Mean nearest-neighbour distance and density in a set of crystals of space group P6_3/mmc that contain carbon

This table gathers calculated mean nearest-neighbour distance and density for 17 crystals of space group P6_3/mmc that contain carbon. The calculations were done in GPAW with PBEsol. Unlike the other columns, the mean atomic mass is not calculated here but taken from the formula.

```
crystal  mean nearest-neighbour distance (Å)  density (g/cm³)  mean atomic mass (u)
Ti3C2                                  2.078              4.6                 33.52
Hf2InC                                 2.470             11.6                120.95
HfNb4C3                                2.301              9.1                 73.27
Ti2GeC                                 2.260              5.8                 45.09
Nb2GaC                                 2.327              7.9                 66.89
TaW3C2                                 2.253             16.4                126.08
TaAl2C2                                2.084              7.0                 51.79
Nb2InC                                 2.380              8.4                 78.16
ZrC                                    2.223              5.7                 51.62
Nb4InC3                                2.287              8.2                 65.31
Ti3GeC2                                2.202              5.5                 40.04
ScCrC2                                 1.859              5.0                 30.24
Be3GeC2                                1.971              3.9                 20.61
InBC                                   2.034              6.4                 45.88
Ta3C2                                  2.162             14.4                113.37
Ti2TaC2                                2.101              8.0                 60.14
Nb2AlC                                 2.338              6.5                 56.20
```

- The mean nearest-neighbour distance spans from 1.859 Å for ScCrC2 to 2.470 Å for Hf2InC.
- The mean atomic mass and the mean nearest-neighbour distance mostly rise together here.
- Not every pair fits. Ta3C2 has a mean atomic mass of 113.37 u and Nb2AlC one of 56.20 u, so the mean atomic mass of Ta3C2 is higher, but the mean nearest-neighbour distance of Ta3C2 is smaller: 2.162 Å, compared with 2.338 Å for Nb2AlC.
- The series Nb2AlC 2.338 Å, Nb2GaC 2.327 Å, Nb2InC 2.380 Å swaps one element for the next one down its group, and the mean nearest-neighbour distance goes up at some steps and down at others.